Results for crystals of space group Immm: band gap and mean nearest-neighbour distance

The following table holds calculated band gap and mean nearest-neighbour distance for 10 crystals of space group Immm. The calculations used rSCAN and were run in VASP.

| crystal | band gap (eV) | mean nearest-neighbour distance (Å) |
|---|---|---|
| TiSi2GeO8 | 2.110 | 1.8098 |
| Si2GeSnO8 | 3.297 | 1.8182 |
| Li2PdO2 | 1.555 | 1.9464 |
| TaVB4 | 0.000 | 1.9547 |
| Hf2TiO6 | 2.065 | 2.1166 |
| Ag2PdO2 | 0.249 | 2.1374 |
| RbO | 2.253 | 2.1605 |
| Hf2SnO6 | 2.626 | 2.1742 |
| CsO | 2.105 | 2.2267 |
| K2PdO2 | 1.677 | 2.2707 |

Knowing the mean nearest-neighbour distance of a crystal here says little about its band gap.